**Table of crystals of space group P4/mmm that contain oxygen with their computed minimum direct gap, effective electron mass and mean nearest-neighbour distance**

The table below lists 11 crystals of space group P4/mmm that contain oxygen with their minimum direct gap, effective electron mass and mean nearest-neighbour distance. All of these values come from PBE calculations run in VASP.

```
crystal,minimum direct gap (eV),electron mass (mₑ),mean nearest-neighbour distance (Å)
Sr2InAgO4,1.6,0.30,2.214
HfSn2Pb3O9,2.2,0.32,2.232
LiSn2BiO6,2.5,0.35,2.189
Hf3SnO8,1.7,0.36,2.202
BaTiSO2,0.9,0.40,2.302
LiZr2SbO6,2.0,0.45,2.219
Ba3Zr2HfO9,3.4,0.51,2.283
RbYHf2O6,3.4,0.53,2.206
LuYSc2O6,2.5,0.55,2.165
Sr2Hf3PbO9,3.2,0.83,2.238
La2ScInO6,2.6,1.13,2.217
```

If you scan the mean nearest-neighbour distance column, the top value belongs to BaTiSO2 with 2.302 Å and the bottom value to LuYSc2O6 with 2.165 Å. Sorting by effective electron mass tells you little about the mean nearest-neighbour distance. The two don't follow each other in any obvious way in this set.

These results say nothing about whether every crystal here can be made. Some are known only on paper.